## Crystals of space group Pm-3m: calculated shear modulus and linear thermal expansion coefficient at 300 K

For 8 crystals of space group Pm-3m, the table shows the shear modulus and linear thermal expansion coefficient at 300 K. These were obtained from PET-OMAD-S calculations in UPET.

| crystal | shear modulus (GPa) | linear thermal expansion at 300 K (×10⁻⁶/K) |
|---|---|---|
| ScIn3N4 | 107.89 | 10.47 |
| ScAl3N4 | 196.51 | 7.39 |
| BaSr3F8 | 30.90 | 19.37 |
| Sr3CaO4 | 61.25 | 18.69 |
| Sr3CaS4 | 33.83 | 14.70 |
| Ba4Se3S | 21.25 | 14.87 |
| Mg3ZnO4 | 113.48 | 12.09 |
| Mg3CdO4 | 88.65 | 13.54 |

The linear thermal expansion coefficient at 300 K of BaSr3F8 is 19.37 ×10⁻⁶/K, the largest in the table. The linear thermal expansion coefficient at 300 K of ScAl3N4 is 7.39 ×10⁻⁶/K, the smallest. The shear modulus and the linear thermal expansion coefficient at 300 K tend to move in opposite directions. Where the shear modulus is higher, the linear thermal expansion coefficient at 300 K is mostly smaller.

BaSr3F8 does not fit the pattern when set beside Ba4Se3S. Its shear modulus is higher (30.90 GPa against 21.25 GPa). Its linear thermal expansion coefficient at 300 K is larger (19.37 ×10⁻⁶/K against 14.87 ×10⁻⁶/K). The 3 crystals that contain strontium have a mean linear thermal expansion coefficient at 300 K of 17.59 ×10⁻⁶/K. For the others, the mean is 11.67 ×10⁻⁶/K.